Here we look at 16 crystals that contain oxygen. For each one, the volume per atom and electronic permittivity were computed with PBE, using VASP, and the results are collected in the table.

| crystal | structure | volume per atom (Å³) | electronic relative permittivity |
|---|---|---|---|
| BiVO4 | I4_1/amd | 14.778 | 5.673 |
| Li6CdO4 | P4_2/nmc | 10.112 | 3.439 |
| NaLaTi4Pb2O12 | P-42m | 12.165 | 7.492 |
| MgGeO3 | R32 | 9.992 | 3.867 |
| NaRhO2 | R-3m | 11.154 | 6.766 |
| TaVO5 | Pmc2_1 | 16.137 | 5.283 |
| Li6TeO6 | R-3 | 10.175 | 3.055 |
| AlNO4 | I-4 | 11.346 | 2.700 |
| TiGeO4 | P2_1/c | 10.233 | 6.262 |
| ZrTiPb2O6 | P4mm | 14.270 | 6.240 |
| CeSiO4 | I4_1/amd | 13.016 | 6.026 |
| NaTi2BiO6 | C2/m | 15.763 | 4.551 |
| LaY3Al4O12 | Im-3m | 10.444 | 4.696 |
| BaCu2O2 | I4_1/amd | 16.982 | 5.842 |
| CsLiH4SO5 | Cm | 13.266 | 2.421 |
| GaCuO2 | P6_3/mmc | 11.437 | 5.797 |

For electronic permittivity, the table runs from 2.421 for CsLiH4SO5 up to 7.492 for NaLaTi4Pb2O12. The electronic permittivity and the volume per atom do not follow each other in any clear way across these crystals. For TiGeO4, the electronic permittivity is 6.262 and the volume per atom is 10.233 Å³. For ZrTiPb2O6, the electronic permittivity is 6.240, close to that of TiGeO4, but the volume per atom is 14.270 Å³.